## Comparing zinc-doped crystals by maximum atomic spin moment, change in volume per atom and substitution energy

For 9 zinc-doped crystals, the table gives the maximum atomic spin moment, change in volume per atom and substitution energy as calculated with PBEsol. The calculations were run in VASP 6.6.1.

| crystal | crystal structure | defect | max. spin moment of an atom (μB) | change in volume (%) | substitution energy (eV) |
|---|---|---|---|---|---|
| GaIn3O6 | R3 | Zn-doped, cell of 40 atoms | 0.10 | -0.9 | 2.5 |
| CaLaAlO4 | I4mm | Zn-doped, cell of 35 atoms | 0.14 | 1.5 | 6.4 |
| Al2SiO5 | P-1 | Zn-doped, cell of 32 atoms | 0.23 | 1.9 | 6.2 |
| Al4Co2NiIr | P4/mmm | Zn-doped, cell of 32 atoms | 0.49 | 1.3 | 1.5 |
| AlFe3 | Fm-3m | Zn-doped, cell of 32 atoms | 2.30 | 0.1 | 1.1 |
| LiFeO2 | I4_1/amd | Zn-doped, cell of 32 atoms | 2.62 | 0.7 | -0.5 |
| MnFeNi6 | Fm-3m | Zn-doped, cell of 32 atoms | 3.09 | 0.0 | -0.2 |
| MgFe2O4 | I4_1/amd | Zn-doped, cell of 28 atoms | 3.68 | -0.2 | 2.4 |
| RbMnSb | P4/nmm | Zn-doped, −1.5% biaxial strain in the (001) plane, cell of 24 atoms | 3.81 | -0.1 | -0.4 |

At 6.4 eV, the substitution energy of Zn-doped CaLaAlO4 is the highest in this set, while Zn-doped LiFeO2 has the lowest substitution energy, -0.5 eV. Across most of the table, the crystals with a higher substitution energy are the ones with a smaller maximum atomic spin moment. This does not hold for Zn-doped MgFe2O4 and Zn-doped AlFe3. Although Zn-doped MgFe2O4 has the higher substitution energy of the two (2.4 eV against 1.1 eV), its maximum atomic spin moment is larger, at 3.68 μB against 2.30 μB. The 4 crystals that contain aluminium have a mean substitution energy of 3.8 eV, against 0.8 eV for the rest. All defects considered here are neutral. Their energies refer to atoms exchanged with the pure elements.